**The formation energy, elastic constant C13, bulk modulus and mean nearest-neighbour distance of crystals that contain strontium**

The table below lists the formation energy, elastic constant C13, bulk modulus and mean nearest-neighbour distance of 8 crystals that contain strontium, all of which I calculated with PET-MAD-S 1.6 in UPET.

| crystal | formation energy (eV/atom) | C13 (GPa) | bulk modulus (GPa) | mean nearest-neighbour distance (Å) |
|---|---|---|---|---|
| SrLaBi (I4/mmm) | −0.9356 | 23.53 | 34 | 3.449 |
| KSr2AsBr2 (P-6m2) | −1.8743 | 15.69 | 26 | 3.206 |
| CsSrBrCl2 (P4/mmm) | −2.5554 | 5.07 | 21 | 3.098 |
| BaSrHgAs2 (P3m1) | −0.9503 | 27.12 | 40 | 3.029 |
| NaSr2SiCl (P4mm) | −0.8776 | 1.83 | 18 | 2.963 |
| SrAgSeBr (P4/nmm) | −1.4651 | 27.40 | 36 | 2.929 |
| SrMgSe2 (R-3m) | −1.8905 | 35.07 | 55 | 2.877 |
| SrZnNF (P4/nmm) | −1.7932 | 56.62 | 85 | 2.274 |

As far as I can see, the elastic constant C13 tends to be higher where the bulk modulus is higher, with some exceptions. For BaSrHgAs2 and SrAgSeBr, the relation is reversed. The bulk modulus of BaSrHgAs2 is higher (40 GPa against 36 GPa), but its elastic constant C13 is lower (27.12 GPa against 27.40 GPa). Of all the crystals in the table, SrZnNF has the highest bulk modulus (85 GPa) and NaSr2SiCl the lowest (18 GPa). The 3 crystals that contain bromine have a mean bulk modulus of 28 GPa, while the others have a mean of 46 GPa.